Here we look at 9 point defects in crystals that contain selenium. For each one the table gives change in volume per atom, density of states near the Fermi level and distance to the site's neighbours, calculated with rev-vdW-DF2 using VASP 6.6.1.

```
crystal     crystal structure                      defect  change in volume (%)  DOS within 0.4 eV of the Fermi level (states/eV per atom)  mean distance to neighbours (Å)
Pt4Se7S                    Pm                    14.3% As                 -2.08                                                       0.24                             2.53
TiWTe2Se2               P-6m2   S-doped, cell of 24 atoms                 -1.45                                                       0.49                             2.42
TiPbSe2S2                P3m1  Nb-doped, cell of 24 atoms                 -0.03                                                       0.45                             2.54
PdSe2                    Pa-3                    6.25% Sb                  1.00                                                       0.56                             2.65
Pt3TeSe5                 P3m1                      20% Cl                  1.07                                                       0.46                             2.62
TaSnSe2S2                  Pm  Sb-doped, cell of 24 atoms                  2.19                                                       0.28                             2.88
Zr2TiSe6                 C2/m  La-doped, cell of 27 atoms                  3.03                                                       0.26                             2.91
Pt3TeSe2S3                 Cm  In-doped, cell of 27 atoms                  3.37                                                       0.23                             2.73
PtSe2               CdI2 type  In-doped, cell of 27 atoms                  3.63                                                       0.31                             2.70
```

For most crystals here, the distance to the site's neighbours and the change in volume per atom change in the same direction. A larger distance to the site's neighbours usually comes with a larger change in volume per atom. Not every pair fits. Compare Sb-doped TaSnSe2S2 (distance to the site's neighbours 2.88 Å, change in volume per atom 2.19 %) with In-doped PtSe2 (distance to the site's neighbours 2.70 Å, change in volume per atom 3.63 %). The distance to the site's neighbours is larger for Sb-doped TaSnSe2S2, and yet the change in volume per atom is smaller. For the distance to the site's neighbours, the two ends of the range are La-doped Zr2TiSe6 and S-doped TiWTe2Se2. La-doped Zr2TiSe6 sits at the top with 2.91 Å, and S-doped TiWTe2Se2 sits at the bottom with 2.42 Å.